**Calculated maximum atomic spin moment and gap between filled and empty levels of point defects in crystals that contain oxygen**

Below are 10 point defects in crystals that contain oxygen. For each one the maximum atomic spin moment and gap between filled and empty levels were calculated with PBE+D3(BJ), using CP2K 2026.2. The structures used here come from an earlier relaxation with PBEsol.

```
crystal,crystal structure,defect,max. spin moment of an atom (μB),gap between filled and empty levels (eV)
SiGeO4,Pc,"Si vacancy, cell of 23 atoms",0.971,1.31
AlGaO3,Cc,"P-doped, cell of 40 atoms",0.869,1.18
SiO2,P3_121,"N-doped, cell of 27 atoms",0.910,1.13
RbNaH2O2,Pm,"N-doped, cell of 36 atoms",0.983,1.10
Ga2O3,C2/m,8.33% Hg,0.190,0.19
MgO,rock salt,"Mg vacancy, cell of 31 atoms",0.216,0.00
AlGaIn2O6,R3,"Cd-doped, cell of 40 atoms",0.117,0.00
Mg3ZnO4,R-3m,"Mg vacancy (site 1 of 2), cell of 31 atoms",0.300,0.00
LuAlGa2O6,R3,"Zn-doped, cell of 40 atoms",0.111,0.00
Al3GaO6,R3,8.33% Sn,0.695,0.00
```

The gap between filled and empty levels and the maximum atomic spin moment mostly rise together. A crystal with a larger gap between filled and empty levels usually has a larger maximum atomic spin moment. Compare Ga2O3 with 8.33% Hg and Al3GaO6 with 8.33% Sn. The gap between filled and empty levels is larger for Ga2O3 with 8.33% Hg, 0.19 eV against 0.00 eV. Still, the maximum atomic spin moment of Ga2O3 with 8.33% Hg is smaller, 0.190 μB against 0.695 μB. The tendency fails for P-doped AlGaO3 and N-doped RbNaH2O2 too. For P-doped AlGaO3, the gap between filled and empty levels is 1.18 eV. For N-doped RbNaH2O2, it is 1.10 eV. So P-doped AlGaO3 has the larger gap between filled and empty levels. But the maximum atomic spin moment of P-doped AlGaO3 is 0.869 μB, and that of N-doped RbNaH2O2 is 0.983 μB. The maximum atomic spin moment of P-doped AlGaO3 is therefore smaller.